This section reports the minimum direct gap, electron affinity and ionisation energy of 9 films with (110) faces. The values were computed at the PBE level using GPAW 26.7.0.

```
crystal,crystal structure,film,minimum direct gap (eV),electron affinity (eV),ionisation energy (eV)
InBi(110),–,"10 Å, Bi at the surface",0.2,3.97,4.2
AlN(110),rock salt,10.1 Å,1.0,3.52,4.6
AlSb(110),zinc blende,17.6 Å,1.3,4.11,4.8
BAs(110),zinc blende,15.3 Å,1.4,4.78,5.1
HgSe(110),zinc blende,15.5 Å,0.2,5.14,5.3
SnS2(110),Pa-3,4.5 Å,1.7,4.42,6.1
HfSnO4(110),C2/m,11.3 Å,2.4,4.82,7.2
SiO2(110),I-4,18.8 Å,3.8,4.28,8.1
KNaGeF6(110),F-43m,8.8 Å,5.3,3.06,8.4
```

The table shows a tendency for the minimum direct gap to grow as the ionisation energy grows. The tendency does not hold for HgSe(110) and AlSb(110). Of the two, HgSe(110) has the higher ionisation energy, at 5.3 eV compared with 4.8 eV. Its minimum direct gap, however, is smaller: 0.2 eV compared with 1.3 eV.